We calculated the volume per atom, heat capacity at 300 K and entropy at 298 K of 8 crystals of two elements with PBEsol, running the calculations in VASP. The table gathers the results.

\begin{tabular}{lrrrr}
\hline
crystal & structure & volume per atom (Å³) & isobaric heat capacity at 300 K (J/(K·mol of atoms)) & entropy at 298 K (J/(K·mol of atoms)) \\
\hline
Au2Bi & cubic Laves & 20.862 & 26 & 56 \\
CdAg & CsCl type & 18.132 & 26 & 47 \\
LuAu & CsCl type & 20.877 & 26 & 53 \\
NiCu2 & Immm & 10.957 & 24 & 29 \\
AlNi & CsCl type & 11.736 & 23 & 26 \\
SiGe2 & I4\_1/amd & 21.722 & 22 & 28 \\
NiH & rock salt & 6.180 & 17 & 17 \\
AlN & P4\_2/mnm & 10.891 & 15 & 11 \\
\hline
\end{tabular}

The largest volume per atom belongs to SiGe2 (21.722 Å³), the smallest to NiH (6.180 Å³). A crystal with a higher entropy at 298 K will, more often than not, also have a larger volume per atom. Not every pair follows this rule. Au2Bi has a higher entropy at 298 K than SiGe2 (56 J/(K·mol of atoms) against 28 J/(K·mol of atoms)), yet its volume per atom is smaller: 20.862 Å³ against 21.722 Å³. Averaged over the 3 crystals that contain nickel, the volume per atom is 9.624 Å³, compared with 18.497 Å³ for the remaining crystals.